Below are the mean nearest-neighbour distance and density of 11 crystals of space group Cmmm. These were computed, not measured. We used LDA as run in GPAW. The mean atomic mass came from the formula alone, not from the calculations.

| crystal | mean atomic mass (u) | mean nearest-neighbour distance (Å) | density (g/cm³) |
|---|---|---|---|
| MgZnO2 | 30 | 1.9190 | 4.26 |
| VAl | 39 | 2.6071 | 4.79 |
| ZrSiO4 | 31 | 1.8413 | 5.06 |
| Ti4Si3Ge | 44 | 2.5868 | 5.11 |
| ZrGeO4 | 38 | 1.9275 | 5.83 |
| ZrSnO4 | 46 | 2.0528 | 6.28 |
| VCoSe4 | 71 | 2.3313 | 6.51 |
| InTl2I3 | 151 | 3.5045 | 7.54 |
| Mn2FePd3 | 81 | 2.6142 | 10.14 |
| TiTa2NbC4 | 69 | 2.1791 | 10.89 |
| NbV2W3 | 124 | 2.6060 | 14.07 |

- A larger mean nearest-neighbour distance generally went with a higher mean atomic mass. This was a tendency, not a strict rule.
- Compare VAl with VCoSe4. The mean nearest-neighbour distance of VAl was 2.6071 Å, that of VCoSe4 was 2.3313 Å. The mean atomic mass came to 39 u and 71 u. So the mean atomic mass of VAl was lower, against the tendency.
- Ti4Si3Ge and TiTa2NbC4 also broke the trend. The mean nearest-neighbour distance of Ti4Si3Ge was 2.5868 Å, and that of TiTa2NbC4 was 2.1791 Å. So Ti4Si3Ge had the larger mean nearest-neighbour distance. Even so, its mean atomic mass of 44 u was lower than the 69 u of TiTa2NbC4.
- In ZrSiO4 1.8413 Å, ZrGeO4 1.9275 Å, ZrSnO4 2.0528 Å, one element moved down its group. The mean nearest-neighbour distance rose without a break.
- The mean nearest-neighbour distance was largest for InTl2I3 (3.5045 Å) and smallest for ZrSiO4 (1.8413 Å).
- Compare Ti4Si3Ge with NbV2W3. Their mean nearest-neighbour distance values were close, 2.5868 Å and 2.6060 Å. Their mean atomic mass values, 44 u and 124 u, were clearly apart.